# Computed minimum direct gap and formation energy of crystals that contain oxygen

For 13 crystals that contain oxygen, the table gives minimum direct gap and formation energy. The values come from PBEsol calculations run in GPAW. Only the mean atomic mass is not calculated. It is fixed by the formula. Calculations of this kind do not show whether all of these crystals can be made, and some exist only on paper.

```
crystal     structure  minimum direct gap (eV)  formation energy (eV/atom)  mean atomic mass (u)
TaBiO4           C2/c                    3.082                       -2.25                  75.7
SrHfO2            R3m                    0.571                       -2.44                  74.5
Sr4As2O        I4/mmm                    1.169                       -1.63                  73.8
TaInO4          P-4m2                    3.052                       -2.29                  60.0
BaZrSn2O7        Imma                    2.341                       -2.37                  52.5
LaAl2BiO6       I-42m                    2.599                       -2.75                  49.8
MgCd2O3          P3m1                    0.212                       -1.51                  49.5
HfTiO4       P2_12_12                    2.744                       -3.28                  48.4
Rb3TaO8         I-42m                    3.411                       -1.48                  47.1
ZnGeO2         Cmc2_1                    2.006                       -1.23                  42.5
Ge3SnO8           R-3                    1.178                       -1.60                  38.7
HfTi2SiO8        C2/m                    1.883                       -3.04                  35.9
Na2InH4O4F     P4/nmm                    3.214                       -1.49                  20.7
```

Minimum direct gap ranges from 0.212 eV for MgCd2O3 up to 3.411 eV for Rb3TaO8. In this table, minimum direct gap and mean atomic mass show no clear relation.

Sr4As2O and Ge3SnO8 match closely in minimum direct gap (1.169 eV, 1.178 eV) and still differ clearly in mean atomic mass (73.8 u, 38.7 u). Averaged over the 3 crystals that contain tantalum, the minimum direct gap is 3.182 eV. The remaining crystals average 1.792 eV.